## Results for point defects in crystals that contain oxygen: outward shift of the neighbours and defect formation energy

We report the outward shift of the neighbours and defect formation energy of 10 point defects in crystals that contain oxygen. All values were computed with PET-OMat-S in UPET.

```json
[
  {"crystal": "Cu2O", "crystal structure": "Pn-3m", "defect": "Cu vacancy, cell of 23 atoms", "mean outward shift of neighbours (Å)": -0.2, "defect formation energy (eV)": 0.348},
  {"crystal": "Mg2AlIn3O8", "crystal structure": "R-3m", "defect": "In-on-Mg antisite, cell of 28 atoms", "mean outward shift of neighbours (Å)": 0.1, "defect formation energy (eV)": 3.455},
  {"crystal": "SiO2", "crystal structure": "P6_322", "defect": "O vacancy (site 1 of 2), cell of 35 atoms", "mean outward shift of neighbours (Å)": -0.3, "defect formation energy (eV)": 0.860},
  {"crystal": "ScInO3", "crystal structure": "R32", "defect": "Sc-on-In antisite, cell of 40 atoms", "mean outward shift of neighbours (Å)": -0.1, "defect formation energy (eV)": -4.933},
  {"crystal": "Ba2ZrTiO6", "crystal structure": "Fm-3m", "defect": "Zr vacancy, cell of 39 atoms", "mean outward shift of neighbours (Å)": 0.1, "defect formation energy (eV)": 14.647},
  {"crystal": "InBiO3", "crystal structure": "R32", "defect": "In-on-Bi antisite, cell of 30 atoms", "mean outward shift of neighbours (Å)": -0.1, "defect formation energy (eV)": -0.990},
  {"crystal": "Zn2CdO3", "crystal structure": "Cm", "defect": "Zn-on-Cd antisite (site 2 of 2), cell of 36 atoms", "mean outward shift of neighbours (Å)": -0.2, "defect formation energy (eV)": -0.884},
  {"crystal": "Mg6ZnO7", "crystal structure": "C2/m", "defect": "Mg vacancy (site 3 of 3), cell of 41 atoms", "mean outward shift of neighbours (Å)": 0.1, "defect formation energy (eV)": 7.472},
  {"crystal": "NaO", "crystal structure": "P-62m", "defect": "Na vacancy (site 1 of 2), cell of 35 atoms", "mean outward shift of neighbours (Å)": 0.1, "defect formation energy (eV)": 2.286},
  {"crystal": "La2O3", "crystal structure": "P-3m1", "defect": "La vacancy, cell of 29 atoms", "mean outward shift of neighbours (Å)": 0.4, "defect formation energy (eV)": 11.900}
]
```

We observe a positive trend between the defect formation energy and the outward shift of the neighbours. Exceptions may occur. An exception appears for the O vacancy in SiO2 and the Sc-on-In antisite in ScInO3. Their defect formation energies are 0.860 eV and -4.933 eV, so the defect formation energy of the O vacancy in SiO2 is higher. Their outward shifts of the neighbours are -0.3 Å and -0.1 Å, so the outward shift of the neighbours of the O vacancy in SiO2 is smaller. For the 3 crystals that contain indium, the defect formation energy averages -0.823 eV. For the others, it averages 5.233 eV. At 14.647 eV, the Zr vacancy in Ba2ZrTiO6 shows the highest defect formation energy of the set. The Sc-on-In antisite in ScInO3 shows the lowest, with -4.933 eV. Each defect is neutral. Its energy is computed for atoms exchanged with the pure elements.